Mean nearest-neighbour distances across crystals that contain tellurium

For 12 crystals that contain tellurium, mean nearest-neighbour distances were calculated with SevenNet-l3i5 using SevenNet. The results are tabulated below. The mean atomic mass is not a calculated result but follows from the formula.

| crystal | mean nearest-neighbour distance (Å) | mean atomic mass (u) |
|---|---|---|
| Bi4Te3 (R-3m) | 3.1291 | 174.1 |
| Pb6Te3Se2S (C2) | 3.0973 | 151.3 |
| Sb2Te3 (Immm) | 3.0811 | 125.3 |
| GeSb2Te4 (I-4m2) | 3.0175 | 118.1 |
| ZnTe (Cmcm) | 2.8789 | 96.5 |
| Rb2TeCl6 (Fm-3m) | 2.8252 | 56.8 |
| Zn4CdTe5 (Cm) | 2.6978 | 101.2 |
| ScCoTe (P4/nmm) | 2.6753 | 77.2 |
| BaNaLaTeO6 (F-43m) | 2.1607 | 52.3 |
| Ca2VTeO6 (C2/m) | 2.0633 | 35.5 |
| TeO2 (P2_12_12_1) | 1.9002 | 53.2 |
| MoTeSeO9 (Amm2) | 1.8715 | 37.2 |

Crystals with a higher mean atomic mass mostly have a larger mean nearest-neighbour distance. Against this tendency, Zn4CdTe5 has a higher mean atomic mass than ZnTe (101.2 u against 96.5 u) and still a smaller mean nearest-neighbour distance (2.6978 Å against 2.8789 Å). Of the crystals listed, Bi4Te3 has the largest mean nearest-neighbour distance (3.1291 Å) and MoTeSeO9 the smallest mean nearest-neighbour distance (1.8715 Å).